This entry collects the volume per atom and density of 11 crystals that contain oxygen. The values are results of PET-OMat-S calculations performed with UPET. The values of mean atomic mass are taken from the formula of each crystal and were not calculated.

```
crystal     structure  volume per atom (Å³)  mean atomic mass (u)  density (g/cm³)
HfV2O6           C222                  20.7                 41.82              3.4
CaCdO2          P-3m1                  16.4                 46.12              4.7
SnSiO4       I4_1/amd                  11.0                 35.13              5.3
VGaO3             R32                  10.4                 33.73              5.4
Zn3SnO4          P3m1                  13.9                 47.36              5.6
Zn4TeO3         P-43m                  15.8                 54.64              5.8
K2TaSbO6       P4/mmm                  13.0                 47.69              6.1
KLaSn2O6       P4/mmm                  13.9                 51.14              6.1
SrCaHfBiO6      F-43m                  15.3                 61.12              6.6
TaFeO4           Cmm2                  11.5                 50.13              7.2
GaBiO3            R3c                  12.6                 65.34              8.6
```

Of the crystals in the table, GaBiO3 has the highest density, at 8.6 g/cm³, and HfV2O6 the lowest, at 3.4 g/cm³. The mean atomic mass generally increases with the density. Where the density is higher, the mean atomic mass is for the most part higher too. An exception is found in VGaO3 and HfV2O6. The density of VGaO3 is higher (5.4 g/cm³ against 3.4 g/cm³), but its mean atomic mass, at 33.73 u, is lower than that of HfV2O6, at 41.82 u. That HfV2O6 is less dense than VGaO3 is explained by the volume per atom. The value for HfV2O6 is 20.7 Å³ and that for VGaO3 is 10.4 Å³, which more than compensates for the heavier atoms of HfV2O6. An additional case of this kind is given by TaFeO4 and Zn4TeO3, for which the higher density belongs to TaFeO4 (7.2 g/cm³, compared with 5.8 g/cm³ for Zn4TeO3), whereas the mean atomic mass of TaFeO4 is lower (50.13 u, compared with 54.64 u). Zn4TeO3 is less dense than TaFeO4 despite its heavier atoms. The reason is the larger space each atom occupies in Zn4TeO3, 15.8 Å³ as opposed to 11.5 Å³.